### Calculated band gaps of crystals of space group I-4

For 6 crystals of space group I-4, the table gives the band gaps as calculated with PBE in CP2K. The calculations use structures previously relaxed with PBEsol. The mean atomic mass follows from the formula and is not a calculated result.

\begin{tabular}{lrr}
\hline
crystal & band gap (eV) & mean atomic mass (u) \\
\hline
Si5GeN8 & 3.69 & 23.22 \\
AlAsO4 & 4.28 & 27.65 \\
ZrHfTiGeO8 & 3.18 & 43.18 \\
SrCaW2O8 & 4.23 & 51.95 \\
NaIn2AgS4 & 1.12 & 61.09 \\
CuAuRe2O8 & 0.68 & 63.41 \\
\hline
\end{tabular}

In the table, the largest band gap belongs to AlAsO4 (4.28 eV) and the smallest band gap to CuAuRe2O8 (0.68 eV). The crystals with a larger band gap mostly have a lower mean atomic mass. AlAsO4 runs against this tendency: its band gap is larger than that of Si5GeN8 (4.28 eV vs. 3.69 eV), but its mean atomic mass is higher (27.65 u vs. 23.22 u). With almost equal band gap (4.28 eV vs. 4.23 eV), AlAsO4 and SrCaW2O8 still differ clearly in mean atomic mass (27.65 u vs. 51.95 u).